This page collects the calculated mean nearest-neighbour distance, Fermi velocity and density of 10 crystals that contain nickel, obtained with LAK in VASP.

```
crystal	structure	mean nearest-neighbour distance (Å)	mean Fermi velocity (×10⁵ m/s)	density (g/cm³)
Ni3Si	Cu3Au type	2.4819	1.7	7.840
TiInNi2	Heusler	2.6726	3.0	7.912
HfAlNi2	Heusler	2.6439	3.8	9.421
NiIrRu2	P2/m	2.6610	3.9	13.839
NbNi3	I4/mmm	2.5999	4.0	8.737
NiB	NiAs type	1.9265	4.3	6.653
BeNi	CsCl type	2.2628	4.5	6.303
Ni2CuSn	Heusler	2.6100	6.1	9.089
Ni2AgSn	Heusler	2.7120	6.3	9.299
AlNiCu2	F-43m	2.5104	8.1	7.253
```

Where the mean nearest-neighbour distance is larger, the density is usually higher too. Compare TiInNi2 and HfAlNi2: the mean nearest-neighbour distance of TiInNi2 is larger (2.6726 Å against 2.6439 Å), but its density is lower (7.912 g/cm³ against 9.421 g/cm³). Ni2AgSn and NiIrRu2 are another exception: Ni2AgSn has the larger mean nearest-neighbour distance (2.7120 Å against 2.6610 Å), but its density is lower (9.299 g/cm³ against 13.839 g/cm³). Compare TiInNi2 and NiIrRu2: nearly equal mean nearest-neighbour distance (2.6726 Å, 2.6610 Å), clearly different density (7.912 g/cm³, 13.839 g/cm³). The mean nearest-neighbour distance ranges from 1.9265 Å for NiB to 2.7120 Å for Ni2AgSn.